The table below holds the substitution energy and density of states near the Fermi level for 8 point defects in crystals that contain gallium. All values are computed with LDA in VASP.

| crystal | crystal structure | defect | substitution energy (eV) | DOS within 0.4 eV of the Fermi level (states/eV per atom) |
|---|---|---|---|---|
| Al5GaPN5 | P3m1 | Hg-doped, cell of 36 atoms | 4.19 | 0.029 |
| Ga3As2N | P3m1 | Ge-doped, cell of 24 atoms | 0.92 | 0.136 |
| GaInSbAs | P3m1 | Si-doped, cell of 36 atoms | 0.46 | 0.129 |
| Ga3BSbP3 | Pmm2 | N-doped, cell of 32 atoms | 0.33 | 0.177 |
| Ga2BiAs | R3m | Te-doped, cell of 52 atoms | 0.23 | 0.128 |
| Ga2InSbAs2 | P3m1 | Te-doped, cell of 24 atoms | 0.18 | 0.132 |
| BaMg14Ga | Amm2 | Ag-doped, cell of 32 atoms | -0.28 | 0.454 |
| Ga2Cu | P4/mmm | Fe-doped, cell of 24 atoms | -0.42 | 0.310 |

As a rule, the substitution energy is lower where the density of states near the Fermi level is higher, though not in every case. Against this tendency, the substitution energy of Ge-doped Ga3As2N (0.92 eV) is higher than that of Te-doped Ga2BiAs (0.23 eV), although Ge-doped Ga3As2N has a higher density of states near the Fermi level (0.136 states/eV per atom against 0.128 states/eV per atom).

All defects I list are neutral. Their energies assume that atoms are exchanged with the pure elements.